## Crystals that contain germanium: band gap, density and mean nearest-neighbour distance

For 16 crystals that contain germanium, the table reports the band gap, density and mean nearest-neighbour distance. These are calculated values: GPAW was used with RPBE throughout. The mean atomic mass needs no calculation. It is given by the formula of each crystal.

| crystal | structure | band gap (eV) | mean atomic mass (u) | density (g/cm³) | mean nearest-neighbour distance (Å) |
|---|---|---|---|---|---|
| GeSn3Pb2 | Imm2 | 0.00 | 140.5 | 6.16 | 2.8801 |
| TaGe | P6_3/mmc | 0.00 | 126.8 | 9.27 | 2.5761 |
| Ge2SnPb | P-4m2 | 0.00 | 117.8 | 6.01 | 2.7512 |
| GeTe | rock salt | 0.42 | 100.1 | 6.00 | 3.0260 |
| MoGe2 | I4/mmm | 0.00 | 80.4 | 8.55 | 2.7074 |
| Si4GePb | P3m1 | 0.00 | 65.4 | 4.40 | 2.4366 |
| TiGe | P6_3/mmc | 0.00 | 60.2 | 4.50 | 2.5499 |
| Si3Ge5 | P-43m | 0.27 | 55.9 | 4.03 | 2.4587 |
| Si4GeSn | P3m1 | 0.26 | 50.6 | 3.52 | 2.4248 |
| SiGe | P-3m1 | 0.52 | 50.4 | 3.71 | 2.4321 |
| SiGe | P-6m2 | 0.36 | 50.4 | 3.71 | 2.4362 |
| SiGe | R-3m | 0.39 | 50.4 | 3.71 | 2.4368 |
| Si6GeSn | R3m | 0.31 | 45.0 | 3.25 | 2.4407 |
| GeO2 | rutile | 0.98 | 34.9 | 5.80 | 1.9110 |
| Si4GeC | P3m1 | 0.00 | 32.8 | 3.03 | 2.2053 |
| SiGe3O8 | Immm | 1.66 | 31.2 | 5.41 | 1.8616 |

- In most cases, a crystal whose density is higher also has a mean atomic mass that is higher, although there are exceptions.
- Compare SiGe3O8 with Si4GeSn. Although SiGe3O8 has the higher density (5.41 g/cm³, against 3.52 g/cm³ for Si4GeSn), its mean atomic mass of 31.2 u is lower than the 50.6 u of Si4GeSn.
- Although the atoms of Si4GeSn are heavier, Si4GeSn has the lower density. This is because each atom occupies more space: 23.9 Å³, compared with 9.6 Å³ in SiGe3O8.
- If the table is split into the 9 crystals that contain silicon and the rest, the mean density is 3.86 g/cm³ for the first group and 6.61 g/cm³ for the second.
- The highest density in the table belongs to TaGe, at 9.27 g/cm³. The lowest belongs to Si4GeC, at 3.03 g/cm³.

The band gaps from RPBE usually come out smaller than measured band gaps.